Calculated density of states near the Fermi level, distance to the site's neighbours and substitution energy for cadmium-doped crystals

LDA calculations in CP2K supplied the density of states near the Fermi level, distance to the site's neighbours and substitution energy of the 6 cadmium-doped crystals in the following table.

| crystal | crystal structure | defect | DOS within 0.4 eV of the Fermi level (states/eV per atom) | mean distance to neighbours (Å) | substitution energy (eV) |
|---|---|---|---|---|---|
| GaInSbP | P3m1 | Cd-doped, cell of 36 atoms | 0.180 | 2.64 | 0.1 |
| GaIn2SeS3 | P3m1 | Cd-doped, cell of 28 atoms | 0.329 | 2.67 | −0.6 |
| GaTe | P6_3/mmc | Cd-doped, cell of 32 atoms | 0.105 | 2.69 | 0.7 |
| AlGaBiAs | R3m | Cd-doped, cell of 28 atoms | 0.116 | 2.71 | 0.6 |
| LaMgNi4 | F-43m | Cd-doped, cell of 24 atoms | 0.840 | 2.93 | 0.1 |
| GeSb2Te4 | R-3m | Cd-doped, cell of 28 atoms | 0.421 | 2.98 | −0.3 |

Sorting the table by substitution energy shows the density of states near the Fermi level decreasing for the most part. Cd-doped LaMgNi4 and Cd-doped GaIn2SeS3 do not fit the pattern. With 0.1 eV, Cd-doped LaMgNi4 has a higher substitution energy than Cd-doped GaIn2SeS3 with −0.6 eV, yet the density of states near the Fermi level of Cd-doped LaMgNi4 (0.840 states/eV per atom) is higher than that of Cd-doped GaIn2SeS3 (0.329 states/eV per atom). Of the crystals in the table, Cd-doped LaMgNi4 has the highest density of states near the Fermi level, at 0.840 states/eV per atom, and Cd-doped GaTe the lowest, at 0.105 states/eV per atom.